We calculated the refractive index at 193 nm, extinction coefficient at 193 nm, refractive index and extinction coefficient at 589 nm of 11 crystals with the cubic perovskite structure with PBEsol in VASP. The results are collected in the table below.

| crystal | refractive index at 193 nm | extinction coefficient at 193 nm | long-wavelength refractive index | extinction coefficient at 589 nm |
|---|---|---|---|---|
| PbTiO3 | 2.519 | 2.259 | 2.939 | 0.03 |
| PbZrO3 | 2.199 | 2.172 | 2.637 | 0.00 |
| SnPbO3 | 1.977 | 1.857 | 2.502 | 0.00 |
| HfGeO3 | 1.363 | 1.565 | 2.872 | 0.28 |
| YAlO3 | 2.495 | 1.471 | 2.164 | 0.00 |
| GeSnO3 | 0.823 | 1.315 | 2.723 | 0.00 |
| LaAlO3 | 2.499 | 0.595 | 2.201 | 0.00 |
| KCdF3 | 1.684 | 0.530 | 1.531 | 0.00 |
| RbCdF3 | 1.769 | 0.511 | 1.567 | 0.00 |
| NaCdF3 | 1.479 | 0.486 | 1.497 | 0.00 |
| SrSiO3 | 2.399 | 0.124 | 1.994 | 0.00 |

The table shows a tendency for the extinction coefficient at 193 nm to increase with the refractive index. Some crystals do not fit this tendency. The tendency does not hold for HfGeO3 and PbZrO3. For HfGeO3, the refractive index is 2.872 and the extinction coefficient at 193 nm is 1.565. For PbZrO3, they are 2.637 and 2.172. So HfGeO3 has the higher refractive index but the lower extinction coefficient at 193 nm. Likewise, GeSnO3 does not follow the tendency when set against SnPbO3. With 2.723, GeSnO3 has the higher refractive index, while SnPbO3 has 2.502. The extinction coefficient at 193 nm of GeSnO3, however, is lower: 1.315, where SnPbO3 has 1.857. Consider the series NaCdF3 1.497, KCdF3 1.531, RbCdF3 1.567. One element is replaced by the next one down the same group, and each time the refractive index increases. PbTiO3 has the highest refractive index, 2.939. NaCdF3 has the lowest, 1.497. For YAlO3 and LaAlO3, the refractive index is 2.164 and 2.201, respectively, which is nearly the same. The extinction coefficient at 193 nm is 1.471 and 0.595, which is clearly different.